Calculated formation energy and density of states near the Fermi level for crystals that contain nickel

The table gives formation energy and density of states near the Fermi level for 16 crystals that contain nickel, calculated with LDA in VASP 6.6.1. Mean atomic masses come from the formulas, not from the calculations.

| crystal | structure | mean atomic mass (u) | formation energy (eV/atom) | DOS within 0.2 eV of the Fermi level (states/eV per atom) |
|---|---|---|---|---|
| NiCu2Sn | P-6m2 | 76 | 0.30 | 0.57 |
| FeNi | CsCl type | 57 | 0.15 | 1.61 |
| NiAu2Pt | P-6m2 | 162 | 0.12 | 0.99 |
| Ni3Ag3Sn2 | Pmm2 | 92 | 0.02 | 0.57 |
| NiAu2Sn | F-43m | 143 | 0.00 | 0.51 |
| TaAlNiAg | F-43m | 94 | -0.03 | 0.52 |
| NiPdSi | half-Heusler | 64 | -0.22 | 0.57 |
| NiAuSnSb | P3m1 | 124 | -0.25 | 0.41 |
| In3Ni2Pd | Cmmm | 95 | -0.32 | 0.47 |
| CoNiGe2 | Pmc2_1 | 66 | -0.39 | 0.34 |
| Al6Co2Ni | P-3m1 | 38 | -0.39 | 0.58 |
| Ni2PtRuGe4 | Pm | 88 | -0.40 | 0.36 |
| NiPdSi2 | P2_1/m | 55 | -0.60 | 0.30 |
| NiIrSi2 | Pmn2_1 | 77 | -0.69 | 0.17 |
| NiPt2IrSi4 | Pm | 94 | -0.71 | 0.25 |
| Al3NiIrRu | P4mm | 72 | -0.80 | 0.27 |

FeNi has the highest density of states near the Fermi level in the table, 1.61 states/eV per atom. The lowest belongs to NiIrSi2, with 0.17 states/eV per atom. As a rule, though not in every case, the crystals with a higher formation energy also have a higher density of states near the Fermi level. An exception is NiAu2Sn. Its formation energy, 0.00 eV/atom, is higher than that of Al6Co2Ni, -0.39 eV/atom, but its density of states near the Fermi level, 0.51 states/eV per atom, is lower than the 0.58 states/eV per atom of Al6Co2Ni.